Here we give the maximum atomic spin moment, work function and density of states near the Fermi level of 9 films that contain iron. The values come from PBEsol calculations in Quantum ESPRESSO.

```
crystal         crystal structure                    film  max. spin moment of an atom (μB)  work function (eV)  DOS within 0.2 eV of the Fermi level (states/eV per atom)
RbFe2As2(101)              I4/mmm                   3.6 Å                             2.079                4.21                                                      0.661
Mn3FeAs2(100)                   –  7 Å, Fe at the surface                             3.185                4.35                                                      0.833
FeCu(11-20)                  R-3m                   4.9 Å                             2.748                4.35                                                      0.899
InFe2Sb(100)                 P2_1                  10.0 Å                             2.382                4.39                                                      0.749
FeCo6(11-20)                 R-3m                   6.1 Å                             2.900                4.52                                                      1.154
Fe2Si(10-10)                P-3m1                  10.1 Å                             2.540                4.69                                                      0.730
FeCo2NiB2(110)               Fmm2                   5.4 Å                             2.493                4.70                                                      0.791
AlFeNi2(110)                    –  8 Å, Fe at the surface                             3.027                4.83                                                      0.859
LiFe6Ge4(0001)               R-3m                  12.7 Å                             1.996                4.90                                                      0.784
```

The maximum atomic spin moment and the density of states near the Fermi level tend to rise together. A larger maximum atomic spin moment usually comes with a higher density of states near the Fermi level. Among the departures from this tendency is Mn3FeAs2(100). Its maximum atomic spin moment of 3.185 μB exceeds the 2.748 μB of FeCu(11-20), whereas its density of states near the Fermi level (0.833 states/eV per atom) is lower than the 0.899 states/eV per atom found for FeCu(11-20). The density of states near the Fermi level is highest for FeCo6(11-20) (1.154 states/eV per atom) and lowest for RbFe2As2(101) (0.661 states/eV per atom).